**Calculated density, formation energy and mean nearest-neighbour distance of crystals of three elements**

Listed below are 7 crystals of three elements together with their density, formation energy and mean nearest-neighbour distance. These quantities were computed at the PBE+D3(BJ) level, and VASP was used for all calculations.

| crystal | density (g/cm³) | formation energy (eV/atom) | mean nearest-neighbour distance (Å) |
|---|---|---|---|
| InB6As7 (Fmm2) | 4.4 | 0.5195 | 1.9853 |
| AlB4As5 (Fmm2) | 4.6 | 0.5786 | 2.1345 |
| B2AsN (P-4m2) | 4.9 | 0.0448 | 1.7731 |
| BiSb3I12 (R3) | 5.3 | −0.6982 | 3.0293 |
| NaBiS2 (I4_1/amd) | 5.4 | −0.8652 | 2.8053 |
| CdAsTe3 (C2/m) | 6.1 | 0.0133 | 2.6523 |
| ReMoS4 (Pm) | 6.7 | −0.7051 | 2.3861 |

In most cases, the density is lower where the formation energy is higher. This tendency does not hold for AlB4As5 and InB6As7. Although AlB4As5 has the higher formation energy of the two (0.5786 eV/atom against 0.5195 eV/atom), its density, 4.6 g/cm³, is higher than that of InB6As7, 4.4 g/cm³.